Calculations with r2SCAN+D3(BJ) in the unnamed code gave the change in volume per atom and distance to the site's neighbours of the 21 point defects in crystals that contain strontium listed here.

\begin{tabular}{lrrrr}
\hline
crystal & crystal structure & defect & change in volume (\%) & mean distance to neighbours (Å) \\
\hline
Sr2LaRuO6 & R-3 & Sc-doped, cell of 40 atoms & -4.23 & 2.127 \\
SrCu5 & P6/mmm & 16.7\% Zr & -2.40 & 3.053 \\
SrO2 & Cmcm & Y-doped, cell of 36 atoms & -1.35 & 2.378 \\
SrZrTeO6 & P312 & Ti-doped, cell of 54 atoms & -1.07 & 1.976 \\
SrZrO3 & Pnma & Ta-doped, cell of 40 atoms & -0.71 & 2.014 \\
BaSrHfTiO6 & F-43m & La-doped, cell of 40 atoms & -0.52 & 2.768 \\
BaSrTa2O6 & P4/mmm & N-doped, cell of 40 atoms & 0.10 & 1.948 \\
SrYCuSe3 & Cmcm & 25\% Pd & 0.23 & 2.575 \\
SrCu4As2 & R-3m & Se-doped, cell of 28 atoms & 0.35 & 2.487 \\
Sr2TiO4 & I4/mmm & W-doped, cell of 63 atoms & 0.70 & 1.940 \\
Sr2ZrHfO6 & I4/m & F-doped, cell of 30 atoms & 0.88 & 2.220 \\
SrCaTi2O6 & I-42m & Ba-doped, cell of 40 atoms & 1.09 & 2.784 \\
SrCuAs & P6\_3/mmc & 6.25\% Sn & 1.31 & 2.546 \\
Sr2HfTiO6 & I4/m & Bi-doped, cell of 40 atoms & 1.65 & 2.164 \\
Ba3SrTa2O9 & P6\_3/m & S-doped, cell of 30 atoms & 1.80 & 2.659 \\
SrMoO4 & I4\_1/a & Ba-doped, cell of 48 atoms & 1.82 & 2.686 \\
SrCuSeF & P4/nmm & Sb-doped, cell of 32 atoms & 2.01 & 2.549 \\
SrRu2O6 & P-31m & F-doped, cell of 27 atoms & 2.27 & 2.125 \\
SrTiO3 & I4/mcm & Si-doped, cell of 40 atoms & 5.14 & 2.336 \\
SrBi2O6 & P-31m & P-doped, cell of 27 atoms & 5.92 & 2.148 \\
SrSiO3 & cubic perovskite & Se-doped, cell of 40 atoms & 10.58 & 2.332 \\
\hline
\end{tabular}

No clear relation between change in volume per atom and distance to the site's neighbours was seen in this table. The calculated distance to the site's neighbours was largest for SrCu5 with 16.7% Zr (3.053 Å) and smallest for W-doped Sr2TiO4 (1.940 Å).